Debye temperature and c-axis thermal expansion coefficient at 300 K across crystals of space group P4/nmm

Below are 12 crystals of space group P4/nmm. For each one, the table shows the Debye temperature and c-axis thermal expansion coefficient at 300 K that come out of our PET-OMAD-S calculations in UPET 0.3.1.

| crystal | elastic Debye temperature (K) | c-axis thermal expansion coefficient at 300 K (×10⁻⁶/K) |
|---|---|---|
| SrClF | 312.2 | −3 |
| WMo | 358.0 | 5 |
| HfGeSe | 327.8 | 9 |
| ZrSiO | 614.2 | 11 |
| RbLiSe | 221.7 | 15 |
| RbLiS | 280.1 | 17 |
| NaZnAs | 272.8 | 20 |
| LiBeAs | 431.2 | 21 |
| PbClF | 202.3 | 28 |
| NaZnP | 343.7 | 29 |
| KLiS | 354.9 | 32 |
| NaLiS | 455.9 | 42 |

NaLiS has the largest c-axis thermal expansion coefficient at 300 K in the table, 42 ×10⁻⁶/K, and SrClF has the smallest, -3 ×10⁻⁶/K. In this table, c-axis thermal expansion coefficient at 300 K and Debye temperature don't track each other in any clear way. The c-axis thermal expansion coefficient at 300 K decreases all the way along this series, where only one element moves down its group: NaLiS 42 ×10⁻⁶/K, KLiS 32 ×10⁻⁶/K, RbLiS 17 ×10⁻⁶/K. Group the 3 crystals that contain sodium together, and their mean c-axis thermal expansion coefficient at 300 K comes to 30 ×10⁻⁶/K. The rest come to 15 ×10⁻⁶/K.